Density and lattice parameter a for a set of crystals of space group Im-3

Using SevenNet with SevenNet-0, I obtained density and lattice parameter a for 12 crystals of space group Im-3. These are listed in the table. I did not calculate the mean atomic mass. It is taken from the formula of each crystal.

```json
[
  {"crystal": "IrSb3", "mean atomic mass (u)": 139, "density (g/cm³)": 8.929, "a (Å)": 9.40},
  {"crystal": "RhSb3", "mean atomic mass (u)": 117, "density (g/cm³)": 7.542, "a (Å)": 9.38},
  {"crystal": "LaFe4Sb12", "mean atomic mass (u)": 107, "density (g/cm³)": 7.791, "a (Å)": 9.19},
  {"crystal": "CoSb3", "mean atomic mass (u)": 106, "density (g/cm³)": 7.404, "a (Å)": 9.13},
  {"crystal": "NiSb3", "mean atomic mass (u)": 106, "density (g/cm³)": 7.166, "a (Å)": 9.23},
  {"crystal": "CaFe4Sb12", "mean atomic mass (u)": 101, "density (g/cm³)": 7.370, "a (Å)": 9.19},
  {"crystal": "CoAs3", "mean atomic mass (u)": 71, "density (g/cm³)": 6.645, "a (Å)": 8.28},
  {"crystal": "SrMn7O12", "mean atomic mass (u)": 33, "density (g/cm³)": 5.147, "a (Å)": 7.54},
  {"crystal": "Al12Mo", "mean atomic mass (u)": 32, "density (g/cm³)": 3.198, "a (Å)": 7.58},
  {"crystal": "NbAl12", "mean atomic mass (u)": 32, "density (g/cm³)": 3.141, "a (Å)": 7.61},
  {"crystal": "CaTi4Cu3O12", "mean atomic mass (u)": 31, "density (g/cm³)": 4.922, "a (Å)": 7.46},
  {"crystal": "TiAl12", "mean atomic mass (u)": 29, "density (g/cm³)": 2.839, "a (Å)": 7.58}
]
```

As a rule, the lattice parameter a is larger where the mean atomic mass is higher, though not in every case. An exception is LaFe4Sb12: its mean atomic mass (107 u) is higher than that of NiSb3 (106 u), yet its lattice parameter a (9.19 Å) is smaller than that of NiSb3 (9.23 Å).